## Computed elastic constant C12 and mean nearest-neighbour distance across crystals of three elements

Here are 16 crystals of three elements with their elastic constant C12 and mean nearest-neighbour distance. Every value was computed with MACE-MPA-0, and the runs were done in MACE.

| crystal | structure | C12 (GPa) | mean nearest-neighbour distance (Å) |
|---|---|---|---|
| BPS4 | I-4 | 6.39 | 1.959 |
| CsNa2Bi | Heusler | 12.88 | 3.583 |
| Ac2ZnSn | Heusler | 31.52 | 3.484 |
| Fe6Pd5Pt | P4/mmm | 78.33 | 2.694 |
| La5AlO9 | R3 | 93.38 | 2.173 |
| ZnCd4O5 | I4/m | 101.10 | 2.249 |
| TaMnP2 | P-3m1 | 104.97 | 2.373 |
| ScNi4N5 | P4/mmm | 107.58 | 1.796 |
| Ta2Si3C5 | P3m1 | 122.66 | 1.949 |
| CoNi3Pd4 | R3m | 127.58 | 2.579 |
| ThHfPd6 | P6_3/mmc | 128.75 | 2.841 |
| Zn2In2O5 | P6_3/mmc | 140.76 | 2.045 |
| MgNi2O4 | spinel | 162.75 | 1.981 |
| TaCo3Ru2 | P3m1 | 182.47 | 2.531 |
| Ti2Nb3N5 | R-3m | 191.98 | 2.156 |
| HfNbO4 | P4/mmm | 290.18 | 2.189 |

Among these crystals, HfNbO4 has the highest elastic constant C12, at 290.18 GPa, while BPS4 has the lowest elastic constant C12, at 6.39 GPa. Sorting by mean nearest-neighbour distance leaves the elastic constant C12 without a clear pattern. Take BPS4 and Ta2Si3C5. Their mean nearest-neighbour distance is almost the same, 1.959 Å and 1.949 Å, but the elastic constant C12 comes out clearly different, 6.39 GPa and 122.66 GPa.